## Volume per atom and density of states near the Fermi level for crystals of two elements

This table holds volume per atom and density of states near the Fermi level of 11 crystals of two elements. None of it is measured. I calculated everything with rMS-RPBEl in VASP 6.6.1. Unlike the other columns, the mean atomic mass needs no calculation. The formula gives it.

| crystal | volume per atom (Å³) | mean atomic mass (u) | DOS within 0.2 eV of the Fermi level (states/eV per atom) |
|---|---|---|---|
| Al3Pt2 (P-3m1) | 16.056 | 94.2 | 0.17 |
| CuAg3 (Cu3Au type) | 15.880 | 96.8 | 0.27 |
| Cu2Pt (cubic Laves) | 12.506 | 107.4 | 0.34 |
| Al2Cu (I4/mcm) | 14.734 | 39.2 | 0.34 |
| Cu2Ge (antifluorite) | 14.827 | 66.6 | 0.37 |
| PdSe2 (Pnnm) | 20.729 | 88.1 | 0.47 |
| SiSn3 (I-42d) | 24.473 | 96.1 | 0.49 |
| NiSe2 (Pnnm) | 17.792 | 72.2 | 0.58 |
| AsTe2 (CdI2 type) | 27.439 | 110.0 | 0.60 |
| Ti3Mo2 (R-3m) | 16.268 | 67.1 | 1.23 |
| Cu2O (antifluorite) | 11.280 | 47.7 | 1.47 |

There is no obvious link between the density of states near the Fermi level and the volume per atom in these data. Cu2O has the highest density of states near the Fermi level in the table, 1.47 states/eV per atom. Al3Pt2 has the lowest, 0.17 states/eV per atom.